**Results for point defects in crystals that contain hafnium: density of states near the Fermi level and maximum shift of a host atom**

Using VASP 6.6.1 with PBEsol, we obtained the density of states near the Fermi level and maximum shift of a host atom of 20 point defects in crystals that contain hafnium, listed in the table below.

| crystal | crystal structure | defect | DOS within 0.4 eV of the Fermi level (states/eV per atom) | max. shift of a host atom (Å) |
|---|---|---|---|---|
| Zr2Hf2CN3 | R-3m | N-on-C antisite, cell of 32 atoms | 0.29 | 0.023 |
| HfTiCN | P4/mmm | N-on-C antisite, −1% biaxial strain in the (001) plane, cell of 32 atoms | 0.29 | 0.030 |
| HfTa2C3 | P-3m1 | Ta-on-Hf antisite, cell of 24 atoms | 0.30 | 0.033 |
| Ba3Sc2HfO9 | P-3m1 | Hf-on-Sc antisite, cell of 30 atoms | 0.71 | 0.045 |
| HfB2 | P6/mmm | H interstitial, cell of 25 atoms | 0.13 | 0.048 |
| Zr2HfMoB8 | Pmmm | B vacancy (site 1 of 2), cell of 23 atoms | 0.19 | 0.063 |
| HfTiSi4 | Amm2 | Ti-on-Hf antisite, cell of 30 atoms | 0.28 | 0.064 |
| Hf4CN3 | Pm-3m | Hf vacancy (next to 2 C and 4 N), cell of 31 atoms | 0.22 | 0.071 |
| Hf2GaSb3 | P-4m2 | Sb vacancy (9-fold site), cell of 23 atoms | 0.45 | 0.076 |
| Hf4Co7Ge6 | Im-3m | Co vacancy (4-fold site), cell of 33 atoms | 0.53 | 0.076 |
| Hf2Ti2C3N | R3m | C vacancy (site 3 of 3), cell of 31 atoms | 0.25 | 0.082 |
| HfTi2N3 | P-3m1 | Hf vacancy, cell of 47 atoms | 0.36 | 0.086 |
| HfC | I4/mmm | Hf vacancy, +0.5% biaxial strain in the (001) plane, cell of 31 atoms | 0.25 | 0.097 |
| ZrHf4C5 | R-3m | C vacancy (site 3 of 3), cell of 29 atoms | 0.15 | 0.101 |
| HfMoCN | P-6 | Mo-on-Hf antisite (3-fold site), cell of 36 atoms | 0.29 | 0.106 |
| ZrHfMo4 | F-43m | Mo vacancy, cell of 23 atoms | 0.81 | 0.122 |
| HfTiSi2 | Pmn2_1 | Ti vacancy, cell of 31 atoms | 0.41 | 0.128 |
| Hf3Ru3BiAs2 | P3 | As vacancy (next to 6 Hf and 3 Ru), cell of 26 atoms | 0.48 | 0.423 |
| HfTiN2 | P4/mmm | N interstitial, cell of 33 atoms | 0.35 | 0.672 |
| ZrHf3CN3 | Pmm2 | B interstitial, cell of 33 atoms | 0.23 | 1.485 |

The density of states near the Fermi level is highest for the Mo vacancy in ZrHfMo4 at 0.81 states/eV per atom and lowest for the H interstitial in HfB2 at 0.13 states/eV per atom. In these data, the density of states near the Fermi level does not follow the maximum shift of a host atom in any clear way. The 9 crystals that contain carbon have a mean density of states near the Fermi level of 0.25 states/eV per atom, the others one of 0.43 states/eV per atom.